For 6 crystals that contain silicon, the band gaps were calculated with revPBE, using VASP. The results are given in the table below. The structures used here come from an earlier relaxation with r2SCAN. Unlike the other columns, the mean atomic mass comes from the formula alone, not from the calculations.

| crystal | structure | band gap (eV) | mean atomic mass (u) |
|---|---|---|---|
| NbSi6C7 | R3m | 0.00 | 24.7 |
| Si3CO8 | P3 | 5.99 | 18.7 |
| Si3SnO8 | P3 | 3.64 | 27.6 |
| Si3GeO8 | P3 | 4.96 | 23.7 |
| TiSi3O8 | P3 | 4.31 | 21.7 |
| SiGe2 | Imma | 0.45 | 57.8 |

The largest band gap in the table belongs to Si3CO8 (5.99 eV), and the smallest belongs to NbSi6C7 (0.00 eV). The band gap and the mean atomic mass mostly move in opposite directions. A crystal with a larger band gap usually has a lower mean atomic mass. Compare Si3SnO8 and NbSi6C7: the band gap is larger for Si3SnO8 (3.64 eV as opposed to 0.00 eV), yet the mean atomic mass of Si3SnO8 is higher, at 27.6 u against 24.7 u.